For 14 films that contain carbon I calculated surface energy, density of states near the Fermi level and mean nearest-neighbour distance with PBEsol. The runs were done in VASP, and the results are in the table.

```
crystal         crystal structure    film  surface energy (J/m²)  DOS within 0.2 eV of the Fermi level (states/eV per atom)  mean nearest-neighbour distance (Å)
ZrNbC2(11-20)                R-3m   4.8 Å                  3.544                                                       0.54                                2.183
Ti3CN2(10-10)               P-3m1  10.4 Å                  3.362                                                       0.38                                2.006
HfTaCN(11-20)                 R3m   4.7 Å                  3.361                                                       0.51                                2.150
NbVC2(11-20)                P-6m2   4.5 Å                  3.310                                                       0.72                                1.872
ZrTiC2(010)                  Pmmn   4.8 Å                  3.119                                                       0.71                                1.858
TiVCN(11-20)                  R3m   5.9 Å                  3.111                                                       0.59                                1.954
Nb2CN(10-10)                 R-3m   4.5 Å                  3.043                                                       0.64                                2.026
CrMoCN(11-20)                P3m1   7.0 Å                  2.804                                                       0.54                                1.952
HfTiC(010)                   Cmmm   3.8 Å                  2.732                                                       1.11                                2.139
TaSi2C3(11-20)               P3m1   4.7 Å                  2.370                                                       0.28                                1.862
Hf2SiC(100)                  Imm2   4.6 Å                  2.059                                                       0.76                                2.171
Hf2NbC3(001)               I4/mmm  13.6 Å                  1.913                                                       0.20                                2.208
LaC2(110)                  I4/mmm   5.5 Å                  0.662                                                       0.32                                1.738
Ge4SnC(11-20)                P3m1   3.9 Å                  0.397                                                       0.71                                2.227
```

There is no discernible trend of density of states near the Fermi level with mean nearest-neighbour distance among these entries. With mean nearest-neighbour distance at 1.872 Å and 1.862 Å, NbVC2(11-20) and TaSi2C3(11-20) are almost equal there, yet their density of states near the Fermi level differs: 0.72 states/eV per atom against 0.28 states/eV per atom.